## Computed values for films that contain copper: electron affinity, band gap and ionisation energy

For 9 films that contain copper, we collect here the electron affinity, band gap and ionisation energy as calculated with PBE+D3(BJ) using CP2K. The structures used here come from a prior relaxation with PBEsol.

```
crystal              crystal structure                    film  electron affinity (eV)  band gap (eV)  ionisation energy (eV)
CuSbS2(100)                       Pnma                  15.0 Å                    4.78            0.2                   5.018
In2CuAuO4(010)                    C2/m                   5.0 Å                    4.39            0.2                   4.549
CuAgBr2(11-20)                     R3m                   8.1 Å                    4.26            1.0                   5.278
CuAsS(010)                        Pnma                   5.6 Å                    4.04            0.9                   4.940
InCuSe2(11-20)                    P3m1                   4.1 Å                    4.02            1.0                   5.037
Mg5Zn3Cu2O10(11-20)                  –  8 Å, Cu at the surface                    3.81            1.3                   5.120
GaCuSe2(110)                     I-42d                   4.0 Å                    3.52            2.0                   5.476
AlCuSe2(110)                     I-42d                   3.9 Å                    3.39            2.5                   5.858
CuCl(11-20)                   wurtzite                   5.6 Å                    3.35            2.1                   5.432
```

Looking down the table, the crystals with a larger band gap mostly show a smaller electron affinity. Not every crystal follows this pattern. Compare CuAgBr2(11-20) and CuAsS(010), whose band gap values are 1.0 eV and 0.9 eV, respectively. Although the band gap of CuAgBr2(11-20) is larger, its electron affinity (4.26 eV) is larger than that of CuAsS(010) (4.04 eV). On average, the band gap comes to 1.8 eV for the 3 crystals that contain selenium and to 1.0 eV for the others.